### Comparing substitution energy and distance to the site's neighbours across aluminium-doped crystals that contain nitrogen

The table below lists the substitution energy and distance to the site's neighbours of 13 aluminium-doped crystals that contain nitrogen, and every value in it was calculated with MACE-MPA-0 in MACE 0.3.16.

| crystal | crystal structure | defect | substitution energy (eV) | mean distance to neighbours (Å) |
|---|---|---|---|---|
| SiGe5N8 | R-3m | Al-doped, cell of 28 atoms | -2.6 | 1.915 |
| Si2GeSn3N8 | Pm | Al-doped, cell of 28 atoms | -2.3 | 1.915 |
| Zn3N2 | Ia-3 | Al-doped, cell of 40 atoms | -2.1 | 1.936 |
| Ge2SiN4 | I-42d | Al-doped, cell of 28 atoms | -2.0 | 1.881 |
| Si7Ge5N16 | P1 | Al-doped, cell of 28 atoms | -2.0 | 1.867 |
| Si2GeN4 | I-42d | Al-doped, cell of 28 atoms | -1.9 | 1.870 |
| VN | NiAs type | Al-doped, cell of 36 atoms | 0.0 | 2.009 |
| SiGeN2O | P2_1 | Al-doped, cell of 30 atoms | 0.3 | 1.827 |
| Si3Ge3N8 | P-6 | Al-doped, cell of 28 atoms | 0.5 | 1.850 |
| ScTi3N4 | Pm-3m | Al-doped, cell of 32 atoms | 1.8 | 2.094 |
| HfN | rock salt | Al-doped, cell of 32 atoms | 2.3 | 2.120 |
| BN | wurtzite | Al-doped, cell of 48 atoms | 2.6 | 1.759 |
| YSc2N3 | P-3m1 | Al-doped, cell of 24 atoms | 2.6 | 2.235 |

Of all the crystals listed, Al-doped YSc2N3 has the largest distance to the site's neighbours (2.235 Å) and Al-doped BN the smallest (1.759 Å). If we compare the distance to the site's neighbours with the substitution energy, no clear pattern appears in these data. Among the crystals listed, 7 contain germanium. Their distance to the site's neighbours averages 1.875 Å, compared with 2.026 Å for the others.

In this example the defects carry no charge, and their energies are for atoms exchanged with the pure elements.